Below are calculated densities of states near the Fermi level for 6 crystals that contain germanium. The method throughout is rVV10, and the code is VASP. Before these calculations, all structures had been relaxed with PBE. The mean atomic mass column is taken from the formula, not from any of the runs.

| crystal | structure | DOS within 0.2 eV of the Fermi level (states/eV per atom) | mean atomic mass (u) |
|---|---|---|---|
| Hf3Co3Si2Ge | P-62m | 0.64 | 93 |
| PdPt3Ge4 | Pm | 0.28 | 123 |
| AlGeAsSe | P4/mmm | 0.24 | 63 |
| WGe2 | I4/mmm | 0.32 | 110 |
| GeC | Pm | 0.23 | 42 |
| PtGe3Se2S2 | Imm2 | 0.28 | 79 |

Of all the entries, Hf3Co3Si2Ge has the highest density of states near the Fermi level, at 0.64 states/eV per atom, and GeC has the lowest, at 0.23 states/eV per atom. Where the mean atomic mass is higher, the density of states near the Fermi level is usually higher too. Take PdPt3Ge4 (mean atomic mass 123 u, density of states near the Fermi level 0.28 states/eV per atom) and Hf3Co3Si2Ge (mean atomic mass 93 u, density of states near the Fermi level 0.64 states/eV per atom). The first has the higher mean atomic mass, but its density of states near the Fermi level is lower, which goes against the trend. Whether all of these crystals can be made is not something these calculations reveal. Some of them exist only on paper.